For 7 crystals of space group P-6m2, the degree of spin polarisation near the Fermi level, Fermi velocity and maximum atomic spin moment below were calculated with WC in FLEUR MaX-R8.1. The structures were relaxed beforehand with PBE.

| crystal | degree of spin polarisation (%) | mean Fermi velocity (×10⁵ m/s) | max. spin moment of an atom (μB) |
|---|---|---|---|
| Mn2PI | 8.3 | 2.81 | 3.536 |
| FeNi3 | 67.1 | 2.48 | 2.478 |
| Co3Ir | 13.1 | 2.79 | 1.758 |
| CoNi2Cu | 69.9 | 2.82 | 1.749 |
| CoBC | 86.3 | 1.90 | 1.554 |
| Ni3Pd | 81.2 | 1.88 | 0.763 |
| Ni3Pt | 80.7 | 1.93 | 0.762 |

The highest Fermi velocity belongs to CoNi2Cu, the lowest to Ni3Pd. Fermi velocity and degree of spin polarisation near the Fermi level mostly move in opposite directions here. One exception: CoNi2Cu has a higher Fermi velocity than Co3Ir (2.82 ×10⁵ m/s against 2.79 ×10⁵ m/s), while its degree of spin polarisation near the Fermi level is higher (69.9 % against 13.1 %). The degree of spin polarisation near the Fermi level of Mn2PI is 8.3 %, that of CoNi2Cu 69.9 %, although their Fermi velocity is nearly the same (2.81 ×10⁵ m/s against 2.82 ×10⁵ m/s).